# Computed formation energies for crystals that contain zirconium

For 11 crystals that contain zirconium, the formation energies given in the table were obtained from r2SCAN calculations performed with VASP. Unlike the other columns, the mean atomic mass was obtained from the formula rather than from the calculations.

```
crystal	structure	formation energy (eV/atom)	mean atomic mass (u)
Zr3HfO8	I4/mmm	-3.77	48.3
Zr5Sb4	P6_3/mcm	-0.77	104.8
ZrHf2Nb	Pmm2	0.11	135.3
Zr3NbO8	I4/mmm	-3.44	41.2
ZrNbV4	Cm	0.02	64.6
ZrNbN2	Imma	-1.57	53.0
ZrHfGe2Se8	C222	-0.64	87.2
ZrNbC2	Pmmn	-0.90	52.0
Zr6ZnSb2	P-62m	-0.62	95.1
Zr2Ir	I4/mcm	-0.76	124.9
ZrSiS	P4/nmm	-1.36	50.5
```

The formation energy ranges from -3.77 eV/atom for Zr3HfO8 to 0.11 eV/atom for ZrHf2Nb. Across the table, the formation energy generally follows the mean atomic mass: where the mean atomic mass is higher, the formation energy is usually higher too. For Zr5Sb4 and ZrNbV4 the tendency does not hold. With 104.8 u, the mean atomic mass of Zr5Sb4 is higher than the 64.6 u of ZrNbV4, yet its formation energy, -0.77 eV/atom, is lower than 0.02 eV/atom. Another case of this kind is Zr2Ir, whose mean atomic mass of 124.9 u exceeds the 95.1 u of Zr6ZnSb2, yet whose formation energy of -0.76 eV/atom is lower than the corresponding -0.62 eV/atom.